## Calculated lattice parameter b, lattice parameter a and formation energy of crystals of space group I2_12_12_1

Calculations with PBE in VASP gave the lattice parameter b, lattice parameter a and formation energy of the 8 crystals of space group I2_12_12_1 in this table.

```
crystal  b (Å)  a (Å)  formation energy (eV/atom)
GaAgSeS   5.99  5.812                     -0.4763
GeSeS     6.06  5.804                     -0.2809
SnSeS     6.35  6.093                     -0.3086
SiSn      6.05  6.035                      0.1325
GaAuSeS   5.86  5.738                     -0.3353
SiSeS     5.93  5.693                     -0.5189
AlGaAsP   5.62  5.619                     -0.4611
ZnCdSeO   5.49  5.264                     -0.8686
```

As a tendency, the lattice parameter b is larger where the formation energy is higher. SiSn breaks this tendency: its formation energy is higher than that of SnSeS (0.1325 eV/atom against -0.3086 eV/atom), yet its lattice parameter b is smaller (6.05 Å against 6.35 Å). Likewise, GaAuSeS has a higher formation energy than GaAgSeS, -0.3353 eV/atom compared with -0.4763 eV/atom, and still its lattice parameter b is smaller, 5.86 Å compared with 5.99 Å. Across SiSeS -0.5189 eV/atom, GeSeS -0.2809 eV/atom, SnSeS -0.3086 eV/atom, where one element moves down its group, the formation energy shows no steady trend.